Crystals that contain indium and their calculated estimated Vickers hardness, bulk modulus and volume per atom

The estimated Vickers hardness, bulk modulus and volume per atom of the 16 crystals that contain indium in the following table are calculated values, obtained with PET-OMAD-S as implemented in UPET.

```
crystal             estimated Vickers hardness (GPa)  bulk modulus (GPa)  volume per atom (Å³)
GaInN2 (Pmc2_1)                                 10.8                 153                 13.33
InB3P4 (I-42m)                                  12.7                 129                 14.30
Al2InAsN2 (I-4m2)                                6.8                 118                 15.62
In3AsN2 (I-4m2)                                  4.4                  95                 19.13
Al3In3AsP5 (Cm)                                  5.1                  71                 23.16
Ga2InAs3 (Imm2)                                  4.6                  59                 24.46
InP (zinc blende)                                4.8                  63                 25.42
Al3In2Sb2P3 (Cm)                                 4.5                  61                 25.59
AlIn4As3P2 (C2)                                  4.3                  61                 25.87
AlIn3As4 (I-42m)                                 4.0                  56                 26.78
AlGa2InSb4 (P-42m)                               3.9                  48                 30.12
In6Sb3AsP2 (Pmm2)                                3.3                  49                 30.23
GaIn2Sb2As (Imm2)                                3.2                  45                 30.27
Al4GaIn2Sb7 (Imm2)                               3.8                  47                 30.47
AlGaInSb3 (Imm2)                                 3.6                  46                 30.65
Ga2In3Sb4As (R3m)                                3.4                  45                 30.86
```

The estimated Vickers hardness is highest for InB3P4, at 12.7 GPa, and lowest for GaIn2Sb2As, at 3.2 GPa. The estimated Vickers hardness and the bulk modulus tend to rise together: where the estimated Vickers hardness is higher, the bulk modulus is mostly higher too. Ga2InAs3 and In3AsN2 go against this: Ga2InAs3 has the higher estimated Vickers hardness of the two (4.6 GPa against 4.4 GPa), yet its bulk modulus is lower (59 GPa against 95 GPa). Averaged over the 7 entries that contain antimony, the estimated Vickers hardness is 3.7 GPa, compared with 6.4 GPa for the rest.